This record gives calculated change in volume per atom, substitution energy and distance to the site's neighbours for 10 tellurium-doped crystals that contain antimony. The calculations were run in the unnamed plane-wave code with PBEsol.

```
crystal,crystal structure,defect,change in volume (%),substitution energy (eV),mean distance to neighbours (Å)
SbO2,C2/c,"Te-doped, cell of 36 atoms",1.53,2.27,2.04
Cu3SbSe4,Pmn2_1,"Te-doped, cell of 32 atoms",1.36,0.37,2.59
Ga2SbAs,R3m,"Te-doped, cell of 32 atoms",1.14,0.18,2.71
ZnGeSb2,I-42d,"Te-doped, cell of 32 atoms",0.95,0.12,2.72
Al4GaSb5,Imm2,"Te-doped, cell of 30 atoms",0.95,0.47,2.76
AlIn4Sb2P3,R3m,"Te-doped, cell of 30 atoms",1.18,0.16,2.80
Ga2InSb2As,P3m1,"Te-doped, cell of 24 atoms",1.12,-0.19,2.82
ZnSb,Pbca,"Te-doped, cell of 32 atoms",0.44,0.19,2.83
GaInSb2,Cm,"Te-doped, +2% biaxial strain in the (11-20) plane, cell of 36 atoms",0.36,-0.06,2.88
La6Bi3SbAs2,C2/m,"Te-doped, cell of 36 atoms",-0.31,-1.60,3.28
```

The distance to the site's neighbours ranged from 2.04 Å for Te-doped SbO2 to 3.28 Å for Te-doped La6Bi3SbAs2. In most cases, the crystals with the larger change in volume per atom showed the smaller distance to the site's neighbours. Against the tendency, Te-doped AlIn4Sb2P3 shows a larger change in volume per atom than Te-doped ZnGeSb2 (1.18 % vs. 0.95 %), while its distance to the site's neighbours is larger (2.80 Å vs. 2.72 Å). The 3 crystals that contain arsenic had a mean distance to the site's neighbours of 2.94 Å, the others one of 2.66 Å.

The defects were treated as neutral. Energies were referenced to exchange of atoms with the pure elements.